The table below lists the density of states near the Fermi level, maximum atomic spin moment and work function of 6 films that contain vanadium, all calculated with r2SCAN in VASP. The crystal structures were relaxed beforehand with PBE.

```
crystal        crystal structure                   film  DOS within 0.2 eV of the Fermi level (states/eV per atom)  max. spin moment of an atom (μB)  work function (eV)
VSi2(0001)                P6_422                  8.5 Å                                                       0.37                              1.41                 4.1
VO2(001)                  rutile                  5.7 Å                                                       0.39                              1.17                 5.2
TiVO4(010)                  Cmmm                 13.2 Å                                                       0.30                              1.15                 5.9
Sr2VO4(001)               I4/mmm                 19.2 Å                                                       0.33                              1.02                 2.1
VAl3(100)                 I4/mmm                  3.8 Å                                                       0.67                              1.98                 4.5
VNi2S2(10-11)                  –  8 Å, V at the surface                                                       0.58                              2.16                 3.8
```

The maximum atomic spin moment is largest for VNi2S2(10-11) and smallest for Sr2VO4(001), at 2.16 μB and 1.02 μB respectively. A higher density of states near the Fermi level tends to go with a larger maximum atomic spin moment, although not in every case. One exception is VO2(001) against VSi2(0001): VO2(001) has the higher density of states near the Fermi level (0.39 states/eV per atom against 0.37 states/eV per atom), yet its maximum atomic spin moment is smaller, at 1.17 μB compared with 1.41 μB. Of the crystals in the table, 3 contain oxygen. Their mean maximum atomic spin moment is 1.11 μB, while that of the others is 1.85 μB.